### Table of minimum optical phonon frequency, maximum zone-centre phonon frequency without LO shift and mean nearest-neighbour distance for crystals of space group R3

For 14 crystals of space group R3, the minimum optical phonon frequency, maximum zone-centre phonon frequency without LO shift and mean nearest-neighbour distance listed here were obtained from calculations with PBEsol, carried out in VASP.

```json
[
  {"crystal": "ZrCdAu6Se6", "min. optical phonon at Γ (cm⁻¹)": 17.42, "max. phonon at Γ, no LO shift (cm⁻¹)": 235.0, "mean nearest-neighbour distance (Å)": 2.52},
  {"crystal": "MgTiAs2S6", "min. optical phonon at Γ (cm⁻¹)": 77.07, "max. phonon at Γ, no LO shift (cm⁻¹)": 356.0, "mean nearest-neighbour distance (Å)": 2.37},
  {"crystal": "ZnPbBi2O6", "min. optical phonon at Γ (cm⁻¹)": 84.91, "max. phonon at Γ, no LO shift (cm⁻¹)": 534.3, "mean nearest-neighbour distance (Å)": 2.14},
  {"crystal": "Na2NbBiO6", "min. optical phonon at Γ (cm⁻¹)": 57.96, "max. phonon at Γ, no LO shift (cm⁻¹)": 782.6, "mean nearest-neighbour distance (Å)": 2.08},
  {"crystal": "Lu2MgHfO6", "min. optical phonon at Γ (cm⁻¹)": 117.71, "max. phonon at Γ, no LO shift (cm⁻¹)": 667.6, "mean nearest-neighbour distance (Å)": 2.08},
  {"crystal": "NaTa2AgO6", "min. optical phonon at Γ (cm⁻¹)": 36.12, "max. phonon at Γ, no LO shift (cm⁻¹)": 924.8, "mean nearest-neighbour distance (Å)": 2.06},
  {"crystal": "Sc2AlN3", "min. optical phonon at Γ (cm⁻¹)": 130.15, "max. phonon at Γ, no LO shift (cm⁻¹)": 701.6, "mean nearest-neighbour distance (Å)": 2.01},
  {"crystal": "ZnGeBi2O6", "min. optical phonon at Γ (cm⁻¹)": 89.27, "max. phonon at Γ, no LO shift (cm⁻¹)": 650.0, "mean nearest-neighbour distance (Å)": 2.01},
  {"crystal": "Sc2AlInO6", "min. optical phonon at Γ (cm⁻¹)": 167.08, "max. phonon at Γ, no LO shift (cm⁻¹)": 655.7, "mean nearest-neighbour distance (Å)": 1.98},
  {"crystal": "TiZn2PbO6", "min. optical phonon at Γ (cm⁻¹)": 97.80, "max. phonon at Γ, no LO shift (cm⁻¹)": 660.6, "mean nearest-neighbour distance (Å)": 1.96},
  {"crystal": "Li2NbAsO6", "min. optical phonon at Γ (cm⁻¹)": 162.51, "max. phonon at Γ, no LO shift (cm⁻¹)": 739.7, "mean nearest-neighbour distance (Å)": 1.90},
  {"crystal": "NaHgAs3O6", "min. optical phonon at Γ (cm⁻¹)": 53.93, "max. phonon at Γ, no LO shift (cm⁻¹)": 820.9, "mean nearest-neighbour distance (Å)": 1.85},
  {"crystal": "LiTa2HO6", "min. optical phonon at Γ (cm⁻¹)": -1394.57, "max. phonon at Γ, no LO shift (cm⁻¹)": 1174.0, "mean nearest-neighbour distance (Å)": 1.80},
  {"crystal": "KV2HO6", "min. optical phonon at Γ (cm⁻¹)": -1450.48, "max. phonon at Γ, no LO shift (cm⁻¹)": 1218.5, "mean nearest-neighbour distance (Å)": 1.72}
]
```

The values of mean nearest-neighbour distance lie between 1.72 Å, found for KV2HO6, and 2.52 Å, found for ZrCdAu6Se6. The maximum zone-centre phonon frequency without LO shift generally decreases as the mean nearest-neighbour distance increases. Where the mean nearest-neighbour distance is larger, the maximum zone-centre phonon frequency without LO shift is for the most part lower. An exception is found in Na2NbBiO6 and Sc2AlInO6. The mean nearest-neighbour distance of Na2NbBiO6 is larger (2.08 Å against 1.98 Å), but its maximum zone-centre phonon frequency without LO shift, at 782.6 cm⁻¹, is higher than that of Sc2AlInO6, at 655.7 cm⁻¹. Another departure concerns NaTa2AgO6 and TiZn2PbO6. Although NaTa2AgO6 possesses the larger mean nearest-neighbour distance of the two, 2.06 Å as opposed to 1.96 Å, its maximum zone-centre phonon frequency without LO shift of 924.8 cm⁻¹ is higher than that of TiZn2PbO6, which is 660.6 cm⁻¹. By convention, an imaginary phonon frequency is reported in the table as a negative value. A structure that shows one is not stable in this form. These calculations leave open whether every crystal listed can be synthesised. Several of them exist only on paper.